With PBE in CP2K 2026.2, the density and volume per atom were calculated for 10 crystals of three elements, and the table collects the results. The column of mean atomic mass is derived from the formula rather than calculated.

```
crystal          structure  mean atomic mass (u)  density (g/cm³)  volume per atom (Å³)
AlB5N6                P3m1                    14              3.4                   6.7
Ti3CN2               P-3m1                    31              5.2                   9.8
In4Sb3As               R3m                   112              5.3                  35.1
TaV3C4               Pm-3m                    48              8.2                   9.7
LiAg2Sb            Heusler                    86              7.3                  19.5
TiRh2W              P4/mmm                   109             12.1                  15.0
TaRuSb        half-Heusler                   135             11.2                  20.0
VPbS3     cubic perovskite                    71              5.8                  20.5
Ca2HN                P-3m1                    24              2.4                  16.4
Hg4SeS3               C2/m                   122              9.0                  22.6
```

A higher mean atomic mass mostly goes with a higher density. An exception is In4Sb3As: its mean atomic mass is higher than that of TaV3C4 (112 u against 48 u), yet its density is lower (5.3 g/cm³ against 8.2 g/cm³).

The lower density of In4Sb3As compared with TaV3C4, despite heavier atoms, follows from the volume per atom, 35.1 Å³ against 9.7 Å³. Density being mean atomic mass divided by volume per atom, the volume difference prevails. The density ranges from 2.4 g/cm³ for Ca2HN to 12.1 g/cm³ for TiRh2W. Averaged over the 3 crystals that contain nitrogen, the density is 3.7 g/cm³, against 8.4 g/cm³ for the rest.